### Calculated maximum gap near the Fermi level and maximum atomic spin moment for point defects in crystals that contain zinc

The table below lists the maximum gap near the Fermi level and maximum atomic spin moment of 12 point defects in crystals that contain zinc, calculated with r2SCAN+rVV10 in VASP. The structures used here had been relaxed beforehand with PBEsol.

| crystal | crystal structure | defect | max. gap near the Fermi level (eV) | max. spin moment of an atom (μB) |
|---|---|---|---|---|
| Mg6ZnCdO8 | P4/mmm | As-doped, cell of 32 atoms | 1.313 | 0.285 |
| MgZnSiO4 | Imma | Cu-doped, cell of 28 atoms | 2.422 | 0.681 |
| Zn3CdSeS3 | R3m | Bi-doped, cell of 32 atoms | 1.504 | 0.403 |
| ZnCl2 | I-42d | Au-doped, cell of 30 atoms | 2.192 | 0.440 |
| K4ZnAsP | R3m | Li-doped, cell of 28 atoms | 1.070 | 0.167 |
| Zn2Al3GaO8 | R-3m | Zn vacancy, cell of 27 atoms | 3.854 | 0.426 |
| MgZn3O4 | Pm | Cu-doped, cell of 32 atoms | 0.490 | 0.652 |
| La2ZnNiO6 | R-3 | La-on-Ni antisite, cell of 40 atoms | 0.462 | 0.086 |
| ZnCdSiO4 | I2_12_12_1 | Cd vacancy, cell of 27 atoms | 2.671 | 0.221 |
| Mg2Zn3O5 | R3m | 11.1% Mn | 0.596 | 4.401 |
| Zn3Al2S6 | R3 | In-doped, cell of 33 atoms | 2.093 | 0.270 |
| Zn3SeS2 | R3 | In-doped, cell of 24 atoms | 1.460 | 0.261 |

At the top of the range for maximum gap near the Fermi level was the Zn vacancy in Zn2Al3GaO8 with 3.854 eV. At the bottom was the La-on-Ni antisite in La2ZnNiO6 with 0.462 eV. We found no clear connection between the maximum gap near the Fermi level and the maximum atomic spin moment of these crystals.